## Films with (100) faces: calculated work function and density of states near the Fermi level

We report the work function and density of states near the Fermi level of 11 films with (100) faces. Every value results from a calculation with r2SCAN+rVV10 in the unnamed code. The geometries stem from an earlier relaxation at the PBEsol level.

| crystal | crystal structure | film | work function (eV) | DOS within 0.2 eV of the Fermi level (states/eV per atom) |
|---|---|---|---|---|
| SrYCoO4(100) | I4mm | 9.2 Å | 3.31 | 0.2 |
| TiNbO4(100) | I-4m2 | 5.9 Å | 3.45 | 0.2 |
| VO2(100) | P4_2/mnm | 6.8 Å | 5.97 | 0.3 |
| Co2NiSi6(100) | I4/mmm | 5.6 Å | 4.90 | 0.4 |
| CaCo2P2(100) | I4/mmm | 7.6 Å | 4.19 | 0.5 |
| CoNiSi2(100) | P2_1 | 8.8 Å | 5.11 | 0.5 |
| MgMnGe(100) | P4/nmm | 3.8 Å | 4.04 | 0.6 |
| ThFe2SiC(100) | Cmcm | 3.9 Å | 4.06 | 0.8 |
| Co4Pd3(100) | – | 10 Å, Pd at the surface | 4.61 | 0.8 |
| Co4Pd2Pt(100) | – | 10 Å, Pt at the surface | 5.21 | 0.8 |
| LaFeSi(100) | P4/nmm | 8.1 Å | 3.27 | 1.1 |

The density of states near the Fermi level and the work function show no clear relation in this table. We split the table into the 3 crystals that contain oxygen and the others. Their mean density of states near the Fermi level is 0.2 states/eV per atom and 0.7 states/eV per atom, respectively.